## Crystals that contain sulfur: c-axis lattice thermal conductivity at 300 K and mean nearest-neighbour distance

Calculated values of c-axis lattice thermal conductivity at 300 K and mean nearest-neighbour distance are given below for 8 crystals that contain sulfur. All were obtained with PBEsol using the unnamed code.

```
crystal     structure  c-axis lattice thermal conductivity at 300 K (W/(m K))  mean nearest-neighbour distance (Å)
Zn8SO7           P3m1                                                    19.0                               1.9900
Zn3Se2S          P3m1                                                    11.0                               2.3832
Zn2TeS            R3m                                                     9.2                               2.3986
ZnCu2SiS4         I-4                                                     8.6                               2.2045
Cd3Se2S          P3m1                                                     4.9                               2.5822
Mg2Zn2TeS3       P3m1                                                     3.0                               2.4189
Hg6SeS5          P3m1                                                     0.8                               2.5529
Hg3Se2S          P3m1                                                     0.7                               2.6068
```

The c-axis lattice thermal conductivity at 300 K ranges from 0.7 W/(m K) for Hg3Se2S to 19.0 W/(m K) for Zn8SO7. Crystals with a higher c-axis lattice thermal conductivity at 300 K tend to have a smaller mean nearest-neighbour distance. An exception is formed by Zn3Se2S and ZnCu2SiS4: the c-axis lattice thermal conductivity at 300 K of Zn3Se2S (11.0 W/(m K)) is higher than that of ZnCu2SiS4 (8.6 W/(m K)), yet its mean nearest-neighbour distance (2.3832 Å) is larger than that of ZnCu2SiS4 (2.2045 Å). For the 5 crystals that contain zinc, the c-axis lattice thermal conductivity at 300 K averages 10.2 W/(m K), whereas the remaining crystals average 2.1 W/(m K).